For 9 crystals that contain aluminium we calculated the volume per atom and band gap with LDA in CP2K, and the table collects the results. The mean atomic mass is not a calculated result. It follows directly from the formula.

```
crystal     structure  mean atomic mass (u)  volume per atom (Å³)  band gap (eV)
Al2PN             R3m                 24.74                  14.6            0.0
Ga3AlAs4         Amm2                 66.98                  22.2            0.7
AlP5N6          P-6m2                 22.16                  12.5            0.0
TiAl2          I4/mmm                 33.94                  15.3            0.0
Zr3Al      Cu3Au type                 75.16                  19.7            0.0
AlGa2InP4          Cm                 50.64                  21.0            1.2
InAlN2           Pmma                 42.45                  16.2            0.8
AlIn3Sb4        P-43m                107.31                  32.3            0.2
Al3InAs4         Pmm2                 61.93                  23.5            1.3
```

A quick split helps here: the 4 crystals that contain indium come to 0.9 eV in mean band gap, the others to 0.1 eV. As a rough pattern, crystals with a larger volume per atom also tend to have a larger band gap, though not every pair follows it. AlIn3Sb4 and AlGa2InP4 go against the trend. AlIn3Sb4 has the larger volume per atom of the two (32.3 Å³ versus 21.0 Å³), but its band gap of 0.2 eV is smaller than the 1.2 eV we get for AlGa2InP4. As a rule, band gaps from LDA are smaller than measured ones. Keep in mind that volumes from LDA are usually slightly smaller than measured ones, which makes the densities slightly too high.